**Computed volume per atom, maximum atomic spin moment and density, crystals that contain cobalt**

Scope: 9 crystals that contain cobalt. Quantities: volume per atom, maximum atomic spin moment and density. Method: r2SCAN, run in VASP 6.6.1. The column for mean atomic mass follows directly from each formula and involves no calculation of the crystal.

```
crystal               volume per atom (Å³)  max. spin moment of an atom (μB)  density (g/cm³)  mean atomic mass (u)
AlCoNO (Pmc2_1)                      10.94                             2.587             4.40                    29
Co7W (Fm-3m)                         11.15                             2.097            11.10                    75
Co7Pt (Fm-3m)                        11.58                             1.982            10.89                    76
MgZnCo2F10 (C2)                      11.95                             3.244             3.94                    28
La2TiCoO6 (Fm-3m)                    11.97                             2.659             6.67                    48
Sr2CoWO6 (I4/m)                      12.41                             2.677             6.88                    51
Co2Ag (CdI2 type)                    13.08                             1.918             9.55                    75
Ti4Al3CoCu8 (P4/mmm)                 13.40                             1.779             6.51                    52
CoCu2Sn (Heusler)                    13.65                             1.505             9.27                    76
```

The maximum atomic spin moment is largest for MgZnCo2F10, at 3.244 μB, and smallest for CoCu2Sn, at 1.505 μB. As a rule, the mean atomic mass is lower for the crystals whose maximum atomic spin moment is larger.

Compare Co7Pt and Ti4Al3CoCu8. The maximum atomic spin moment is 1.982 μB for Co7Pt and 1.779 μB for Ti4Al3CoCu8, and the mean atomic mass is 76 u for Co7Pt and 52 u for Ti4Al3CoCu8. The crystal with the larger maximum atomic spin moment thus has the higher mean atomic mass, against the tendency. Sr2CoWO6 also runs against the tendency. Its maximum atomic spin moment is larger than that of AlCoNO (2.677 μB against 2.587 μB), yet its mean atomic mass is higher than that of AlCoNO (51 u against 29 u). Mean maximum atomic spin moment: 2.641 μB for the 3 crystals that contain oxygen, 2.087 μB for the rest.